# Distance to the site's neighbours and change in volume per atom of cadmium-doped crystals

Here we list 14 cadmium-doped crystals together with their distance to the site's neighbours and change in volume per atom. The values are results of PBEsol calculations that we run in VASP 6.6.1.

| crystal | crystal structure | defect | mean distance to neighbours (Å) | change in volume (%) |
|---|---|---|---|---|
| GaAlN2 | C222 | Cd-doped, −1.5% biaxial strain in the (110) plane, cell of 32 atoms | 2.16 | 2.057 |
| In2O3 | Ia-3 | Cd-doped, cell of 40 atoms | 2.26 | 0.485 |
| LiNbO3 | C2/m | Cd-doped, cell of 30 atoms | 2.26 | 4.509 |
| LiAlO2 | Pna2_1 | Cd-doped, cell of 32 atoms | 2.29 | 5.307 |
| NaLiTa2O6 | R3 | Cd-doped, cell of 40 atoms | 2.42 | 1.823 |
| AlIn4P5 | R3m | Cd-doped, cell of 30 atoms | 2.52 | -0.287 |
| Zn6SeS5 | P3m1 | Cd-doped, cell of 36 atoms | 2.52 | 1.589 |
| AlIn3As4 | P-43m | Cd-doped, cell of 32 atoms | 2.61 | -0.208 |
| MgZn2Se3 | P3m1 | Cd-doped, cell of 24 atoms | 2.62 | 1.984 |
| Cu2HgBr4 | I-42m | Cd-doped, cell of 35 atoms | 2.62 | -0.439 |
| Ba2MgInGe2 | Pmm2 | Cd-doped, cell of 24 atoms | 2.64 | -0.219 |
| Pb2TeSe | R-3m | Cd-doped, cell of 28 atoms | 2.98 | -1.433 |
| LaPtSb | half-Heusler | Cd-doped, cell of 24 atoms | 3.02 | 0.271 |
| TlMo3Te3 | P6_3/m | Cd-doped, cell of 28 atoms | 3.51 | -0.444 |

Cd-doped TlMo3Te3 shows the largest distance to the site's neighbours in the table, at 3.51 Å, while Cd-doped GaAlN2 has the smallest, at 2.16 Å. In most cases, a larger distance to the site's neighbours goes together with a smaller change in volume per atom.

The tendency does not hold for Cd-doped LaPtSb and Cd-doped Cu2HgBr4. With 3.02 Å against 2.62 Å, Cd-doped LaPtSb has the larger distance to the site's neighbours, yet its change in volume per atom (0.271 %) is larger than that of Cd-doped Cu2HgBr4 (-0.439 %). A mean distance to the site's neighbours of 2.31 Å holds for the 4 crystals that contain oxygen, against 2.72 Å for the remaining ones. The distance to the site's neighbours of Cd-doped In2O3 (2.26 Å) is close to that of Cd-doped LiAlO2 (2.29 Å), while their changes in volume per atom differ clearly: 0.485 % against 5.307 %.